This table lists Fermi velocity and density of states near the Fermi level for 12 crystals that contain titanium. All values were calculated with SCAN in VASP 6.6.1. The crystal structures were relaxed with PBE before these calculations.

| crystal | structure | mean Fermi velocity (×10⁵ m/s) | DOS within 0.2 eV of the Fermi level (states/eV per atom) |
|---|---|---|---|
| TiAs | NiAs type | 2.82 | 0.79 |
| TiTaVC | R3m | 2.87 | 0.93 |
| TiAs | zinc blende | 3.08 | 0.89 |
| TiCrC2 | P4/mmm | 3.20 | 0.45 |
| Ti2SiGe | Pmmm | 3.97 | 0.54 |
| TiTaSiC | R3m | 4.63 | 0.55 |
| TiTaAg2 | P4/mmm | 5.00 | 0.70 |
| Ti2PN | P4/mmm | 5.43 | 0.56 |
| TiTaSi2 | Pmmm | 5.46 | 0.49 |
| TiTaC2 | P-6m2 | 6.15 | 0.29 |
| TiN | rock salt | 7.25 | 0.41 |
| ZrTiN2 | P4/mmm | 7.45 | 0.41 |

The density of states near the Fermi level ranges from 0.29 states/eV per atom for TiTaC2 to 0.93 states/eV per atom for TiTaVC. A higher density of states near the Fermi level tends to go with a lower Fermi velocity. Ti2PN and TiCrC2 run against this tendency. The density of states near the Fermi level of Ti2PN is higher, at 0.56 states/eV per atom against 0.45 states/eV per atom. Yet its Fermi velocity is higher, at 5.43 ×10⁵ m/s against 3.20 ×10⁵ m/s. TiTaAg2 and Ti2SiGe likewise break the pattern. The density of states near the Fermi level is higher for TiTaAg2 (0.70 states/eV per atom) than for Ti2SiGe (0.54 states/eV per atom). The Fermi velocity of TiTaAg2 (5.00 ×10⁵ m/s) is still higher than that of Ti2SiGe (3.97 ×10⁵ m/s).